Each row holds one of 9 films with (110) faces, together with its minimum direct gap, electron affinity and ionisation energy. The values come from SCAN calculations run in GPAW 26.7.0. For the crystal structures, a prior relaxation with r2SCAN was used.

```
crystal	crystal structure	film	minimum direct gap (eV)	electron affinity (eV)	ionisation energy (eV)
SnPbTe2(110)	P4/mmm	9.6 Å	0.4	3.84	4.202
GaSb(110)	zinc blende	11.0 Å	0.8	4.14	4.640
Al2SbP(110)	–	9 Å, P at the surface	1.0	4.24	5.268
Al2SbAs(110)	–	9 Å, As at the surface	1.3	4.09	5.212
GeSnSe2(110)	Cmc2_1	12.5 Å	1.3	3.66	4.908
AlSb(110)	–	9 Å, Sb at the surface	1.5	4.12	5.105
AlAs(110)	zinc blende	12.1 Å	1.9	4.26	5.598
Li2S(110)	antifluorite	22.1 Å	4.0	1.73	5.705
BeS(110)	zinc blende	10.3 Å	4.0	3.36	6.800
```

Averaged over the 4 crystals that contain antimony, the minimum direct gap is 1.1 eV, against 2.3 eV for the rest. On the whole, minimum direct gap follows ionisation energy: where the ionisation energy is higher, the minimum direct gap tends to be larger. For Al2SbP(110) and AlSb(110) the tendency is reversed: ionisation energy 5.268 eV against 5.105 eV, minimum direct gap 1.0 eV against 1.5 eV, so Al2SbP(110) has the higher ionisation energy but the smaller minimum direct gap.